**Computed ionisation energy, electron affinity and band gap of films that contain indium**

We report the ionisation energy, electron affinity and band gap of 9 films that contain indium. Each value was calculated with HSEsol, as implemented in VASP 6.6.1. Structural relaxation had been carried out with PBEsol before the present calculations.

| crystal | crystal structure | film | ionisation energy (eV) | electron affinity (eV) | band gap (eV) |
|---|---|---|---|---|---|
| ScAlIn2N4(010) | – | 8 Å, N at the surface | 5.596 | 3.4 | 2.2 |
| GaInP2(100) | Pmn2_1 | 8.0 Å | 5.923 | 3.5 | 2.4 |
| Al3InN4(11-20) | P3m1 | 8.0 Å | 6.115 | 3.6 | 2.5 |
| In3SbAsP(11-20) | P3m1 | 8.7 Å | 5.306 | 3.8 | 1.5 |
| In3As2P(11-20) | P3m1 | 8.5 Å | 5.475 | 3.8 | 1.6 |
| AlGaInAs3(100) | Imm2 | 8.2 Å | 5.476 | 3.9 | 1.6 |
| RbIn3Au2Te6(101) | – | 8 Å, Au at the surface | 5.790 | 3.9 | 1.8 |
| AlInP2(11-20) | R3m | 8.0 Å | 6.001 | 3.9 | 2.1 |
| AlIn2AsP2(11-20) | P3m1 | 6.1 Å | 5.739 | 4.6 | 1.1 |

- The band gap mostly increases together with the ionisation energy.
- AlIn2AsP2(11-20) departs from this trend. Its ionisation energy is higher than that of In3As2P(11-20) (5.739 eV against 5.475 eV), yet its band gap is smaller (1.1 eV against 1.6 eV).
- A further exception involves RbIn3Au2Te6(101) and ScAlIn2N4(010): RbIn3Au2Te6(101) has the higher ionisation energy (5.790 eV against 5.596 eV for ScAlIn2N4(010)), while its band gap (1.8 eV) is smaller than that of ScAlIn2N4(010) (2.2 eV).
- The largest band gap in the set belongs to Al3InN4(11-20), at 2.5 eV, while AlIn2AsP2(11-20) has the smallest band gap, at 1.1 eV.